## Band gaps for crystals of three elements

Below are band gaps for 9 crystals of three elements. The values were computed with WC, using Quantum ESPRESSO 7.5. Before these calculations, all structures had been relaxed with PBEsol. Mean atomic mass: from the formula, not from the calculations.

| crystal | band gap (eV) | mean atomic mass (u) |
|---|---|---|
| TaMoN (P4/nmm) | 0.00 | 97 |
| Hf3CN2 (I4/mmm) | 0.00 | 96 |
| Fe3Co4Ni (P-6m2) | 0.00 | 58 |
| Li3SbSe3 (R-3) | 1.64 | 54 |
| NiSb2O6 (P-31m) | 0.59 | 44 |
| FeCoSi4 (C2/m) | 0.00 | 38 |
| Ge2SiN4 (R3m) | 1.87 | 33 |
| SiGeO4 (P-42_1m) | 2.94 | 27 |
| MgTiO3 (R-3) | 3.62 | 24 |

Mean band gap: 2.38 eV for the 3 crystals that contain oxygen, 0.58 eV for the rest. Crystals with a larger band gap mostly have a lower mean atomic mass. Li3SbSe3 and FeCoSi4 depart from this. The band gap of Li3SbSe3 is larger (1.64 eV against 0.00 eV), but its mean atomic mass is higher (54 u against 38 u).